Bulk modulus, mean nearest-neighbour distance and Young's modulus for a set of crystals that contain cadmium

Using MACE with MACE-MPA-0+D3(BJ), we obtained the bulk modulus, mean nearest-neighbour distance and Young's modulus of 13 crystals that contain cadmium, listed below.

| crystal | structure | bulk modulus (GPa) | mean nearest-neighbour distance (Å) | Young's modulus (GPa) |
|---|---|---|---|---|
| ZnBe6CdO8 | Imm2 | 148.68 | 1.665 | 144.21 |
| Sc2CdO4 | spinel | 144.01 | 2.131 | 136.62 |
| GaIn3Cd2O8 | R-3m | 135.81 | 2.112 | 121.10 |
| CdO | P4_2/mnm | 84.38 | 2.184 | 41.08 |
| Li4Cd2SiGeO8 | C2 | 79.56 | 1.831 | 83.77 |
| Zn5CdSe2S4 | Cm | 69.86 | 2.367 | 68.94 |
| Zn2CdHgS4 | Pm | 65.14 | 2.384 | 55.43 |
| ZnCdSeS | R3m | 59.60 | 2.414 | 50.02 |
| ZnCd4HgS6 | Pm | 59.16 | 2.472 | 41.62 |
| CdHgS2 | Cm | 56.27 | 2.550 | 34.97 |
| CdBiClO2 | P2_1/m | 51.63 | 2.263 | 54.52 |
| MgZnCd2Se4 | P3m1 | 48.23 | 2.559 | 39.43 |
| CdTe2 | Pa-3 | 42.00 | 2.835 | 37.95 |

The mean nearest-neighbour distance and the Young's modulus broadly move in opposite directions: where the mean nearest-neighbour distance is larger, the Young's modulus is mostly lower. An exception appears for Zn2CdHgS4 and CdO, where Zn2CdHgS4 has the larger mean nearest-neighbour distance (2.384 Å against 2.184 Å) but a higher Young's modulus (55.43 GPa against 41.08 GPa).

Sc2CdO4 and Li4Cd2SiGeO8 do not follow the tendency either, since Sc2CdO4 has the larger mean nearest-neighbour distance (2.131 Å vs. 1.831 Å) while its Young's modulus is higher than that of Li4Cd2SiGeO8 (136.62 GPa vs. 83.77 GPa). On average, the Young's modulus is 96.88 GPa for the 6 crystals that contain oxygen and 46.91 GPa for the others. Among these crystals, ZnBe6CdO8 has the highest Young's modulus (144.21 GPa) and CdHgS2 the lowest (34.97 GPa).

Calculations of this kind do not show whether all of these crystals can be made, and some of them exist only on paper.